### Table of minimum direct gap and ionisation energy for sheets that contain bromine

This table covers 9 sheets that contain bromine. Listed are minimum direct gap and ionisation energy, calculated at the r2SCAN+D3(BJ) level with VASP.

```
crystal                            form  minimum direct gap (eV)  ionisation energy (eV)
La2GeBr2                       3 layers                    0.692                    4.88
MoTe4Br                    single layer                    1.328                    5.34
AuBr                           2 layers                    2.067                    5.50
NbSeSBr2                       2 layers                    1.364                    5.72
IrBr3                      single layer                    2.149                    6.05
Mg4I5Br3                   single layer                    4.370                    6.77
CdGeBr6                    single layer                    1.905                    7.29
CdBr2     parallel, Br over a deeper Br                    3.719                    7.58
InBr3                      single layer                    3.621                    7.65
```

The highest ionisation energy in the table belongs to InBr3 at 7.65 eV, the lowest to La2GeBr2 at 4.88 eV. The table shows a tendency for minimum direct gap to be larger where ionisation energy is higher.

An exception: CdGeBr6 has an ionisation energy of 7.29 eV against 6.05 eV for IrBr3, so the higher value, but a minimum direct gap of 1.905 eV against 2.149 eV, which is smaller. The same deviation appears for InBr3 and Mg4I5Br3. With 7.65 eV against 6.77 eV, the ionisation energy of InBr3 is higher. Its minimum direct gap, 3.621 eV, is nevertheless smaller than that of Mg4I5Br3, 4.370 eV.